Table of minimum direct gap, density and volume per atom for crystals of space group C2/m

For 8 crystals of space group C2/m, the minimum direct gap, density and volume per atom were calculated with RPBE using SIESTA 5.4.2, and the results are collected below.

| crystal | minimum direct gap (eV) | density (g/cm³) | volume per atom (Å³) |
|---|---|---|---|
| Li2CO3 | 4.64 | 2.1 | 9.8 |
| ScAlO3 | 4.26 | 3.4 | 11.7 |
| Sc3Al2N5 | 1.59 | 4.1 | 10.6 |
| AlGaO3 | 3.09 | 4.5 | 10.7 |
| LiCo2CuO4 | 0.64 | 5.1 | 10.3 |
| Sc3In2N5 | 1.62 | 5.8 | 12.5 |
| Ba2LaNbO6 | 3.09 | 5.9 | 17.0 |
| TaPb2BiS6 | 0.71 | 6.3 | 26.3 |

TaPb2BiS6 has the largest volume per atom (26.3 Å³) and Li2CO3 the smallest volume per atom (9.8 Å³). Across the table, a higher density and a larger volume per atom generally occur together.

The trend does not hold for LiCo2CuO4 and ScAlO3, among others: LiCo2CuO4 has the higher density of the two (5.1 g/cm³ against 3.4 g/cm³) but a smaller volume per atom (10.3 Å³ against 11.7 Å³). The density of a crystal is its mean atomic mass over its volume per atom. For mass in u and volume in Å³, the factor 1.6605 converts the ratio to g/cm³.